**Ionisation energy, mean nearest-neighbour distance and band gap for films that contain silicon**

Calculated values of ionisation energy, mean nearest-neighbour distance and band gap are reported here for 12 films that contain silicon. They were obtained with the unnamed code at the r2SCAN level.

```
crystal            crystal structure    film  ionisation energy (eV)  mean nearest-neighbour distance (Å)  band gap (eV)
TiSiC2(11-20)                   P3m1   6.4 Å                   4.409                                 1.88           1.07
LiSiNO(100)                   Pca2_1  13.1 Å                   6.176                                 1.69           4.18
K2SiF6(110)                    Fm-3m   5.7 Å                   8.713                                 1.92           7.91
HfSiC2(11-20)                    R3m   9.8 Å                   3.793                                 1.93           1.02
AlSiP3(001)                     Pnma   9.1 Å                   5.362                                 2.24           0.45
SiO2(001)                     rutile   4.0 Å                   7.248                                 1.65           2.84
MgSiP2(110)                    I-42d   4.1 Å                   5.853                                 2.22           1.68
SiGeSnN4(010)                 P2_1/m   7.9 Å                   5.857                                 1.77           0.47
Si3Ge2SnC2(11-20)               P3m1   7.2 Å                   4.957                                 2.07           0.48
MgSiO3(11-20)                    R-3   9.4 Å                   6.961                                 1.77           4.38
SnSiO4(100)                  P-42_1m  11.3 Å                   7.724                                 1.76           2.78
Cu2SiTe3(100)                   Imm2   4.2 Å                   4.746                                 2.47           0.87
```

- The ionisation energy and the band gap are positively correlated in this set, in that a higher ionisation energy usually goes together with a larger band gap.
- The trend does not hold for AlSiP3(001) and HfSiC2(11-20). The ionisation energy is higher for AlSiP3(001) (5.362 eV) than for HfSiC2(11-20) (3.793 eV), but the band gap of AlSiP3(001), 0.45 eV, is smaller than the 1.02 eV of HfSiC2(11-20).
- The same departure from the trend is seen for SiGeSnN4(010) and TiSiC2(11-20): the ionisation energy is higher for SiGeSnN4(010) (5.857 eV) than for TiSiC2(11-20) (4.409 eV), but the band gap of SiGeSnN4(010) (0.47 eV) is smaller than that of TiSiC2(11-20) (1.07 eV).